# Bulk modulus and maximum zone-centre phonon frequency without LO shift for a set of crystals that contain gallium

Here we collect calculated bulk modulus and maximum zone-centre phonon frequency without LO shift for 10 crystals that contain gallium. The calculations used PET-OMAD-S and were run in UPET 0.3.1.

```
crystal	structure	bulk modulus (GPa)	max. phonon at Γ, no LO shift (cm⁻¹)
Ga4In3N7	R3m	152.2	681.14
Ga6PN5	P31m	155.5	644.51
YSc3GaN5	Cm	174.9	622.97
GaCd3N	Pm-3m	73.5	380.63
Li2Ga5	P4/mbm	48.7	367.25
GaIn3Sb3N	Pmm2	56.2	348.10
GaIn5P6	P31m	66.1	342.35
Ga2In2SbP3	Cmm2	62.4	317.18
Ga2In3Sb3As2	R3m	46.9	238.40
ZnGa2Te4	I-4	32.9	212.54
```

The bulk modulus and the maximum zone-centre phonon frequency without LO shift tend to go together in this table: a higher bulk modulus usually comes with a higher maximum zone-centre phonon frequency without LO shift. The trend does not hold for YSc3GaN5 and Ga4In3N7. The bulk modulus is 174.9 GPa for YSc3GaN5 and 152.2 GPa for Ga4In3N7, while the maximum zone-centre phonon frequency without LO shift is 622.97 cm⁻¹ and 681.14 cm⁻¹ respectively, so the maximum zone-centre phonon frequency without LO shift of YSc3GaN5 is lower. The bulk modulus is highest for YSc3GaN5 (174.9 GPa) and lowest for ZnGa2Te4 (32.9 GPa).